**The surface energy, mean nearest-neighbour distance and work function of films with (110) faces that contain niobium**

The table lists the surface energy, mean nearest-neighbour distance and work function of 11 films with (110) faces that contain niobium, all calculated with PBE in GPAW 26.7.0.

| crystal | crystal structure | film | surface energy (J/m²) | mean nearest-neighbour distance (Å) | work function (eV) |
|---|---|---|---|---|---|
| HfNbCN(110) | P4/mmm | 9.0 Å | 1.456 | 2.1655 | 3.014 |
| HfTaNbC3(110) | I4mm | 4.5 Å | 1.718 | 2.1838 | 3.204 |
| Ta2NbC3(110) | I4/mmm | 4.5 Å | 1.704 | 2.1494 | 3.332 |
| TaNbC2(110) | P4/mmm | 4.5 Å | 1.670 | 2.1458 | 3.344 |
| NbBi(110) | I4_1md | 6.8 Å | 0.496 | 2.7583 | 3.813 |
| TiNbSi4(110) | F222 | 4.2 Å | 1.901 | 2.5053 | 4.095 |
| TiNbGe4(110) | F222 | 6.6 Å | 1.303 | 2.5600 | 4.339 |
| Nb(110) | bcc | 4.7 Å | 2.114 | 2.6994 | 4.429 |
| NbAlRu2(110) | Heusler | 6.6 Å | 2.506 | 2.6098 | 4.504 |
| Nb3W(110) | Fm-3m | 9.2 Å | 2.346 | 2.7338 | 4.508 |
| NbMo(110) | CsCl type | 6.8 Å | 2.679 | 2.7480 | 4.529 |

Crystals with a larger work function mostly have a larger mean nearest-neighbour distance as well. The tendency does not hold for NbAlRu2(110) and NbBi(110). The work function of NbAlRu2(110) is larger (4.504 eV against 3.813 eV), but its mean nearest-neighbour distance is smaller (2.6098 Å against 2.7583 Å).